Computed effective electron mass and minimum direct gap in crystals that contain carbon

I ran LDA calculations in GPAW for 7 crystals that contain carbon, and the table gives the resulting effective electron mass and minimum direct gap. Before these runs, the structures had already been relaxed with HSE06+D3. The mean atomic mass was derived from the formula rather than from the runs.

```
crystal            mean atomic mass (u)  electron mass (mₑ)  minimum direct gap (eV)
AgCN (P6mm)                       44.63                 0.4                    2.767
CuCN (P6mm)                       29.85                 0.5                    3.120
TeH2C10O2F4 (P-1)                 18.83                 1.1                    2.748
FeC5O5 (C2/c)                     17.81                 5.0                    3.608
H2SeC10O2F4 (P-1)                 16.27                 1.1                    3.132
CO2 (Cmce)                        14.67                 1.6                    7.729
H2C10SO2F4 (P-1)                  13.80                 1.1                    3.227
```

In terms of effective electron mass, FeC5O5 was at the top with 5.0 mₑ and AgCN at the bottom with 0.4 mₑ. There was a general tendency for a larger effective electron mass to go with a larger minimum direct gap. TeH2C10O2F4 and CuCN did not fit this. The effective electron mass of TeH2C10O2F4 was larger (1.1 mₑ against 0.5 mₑ), but its minimum direct gap was smaller, 2.748 eV against 3.120 eV.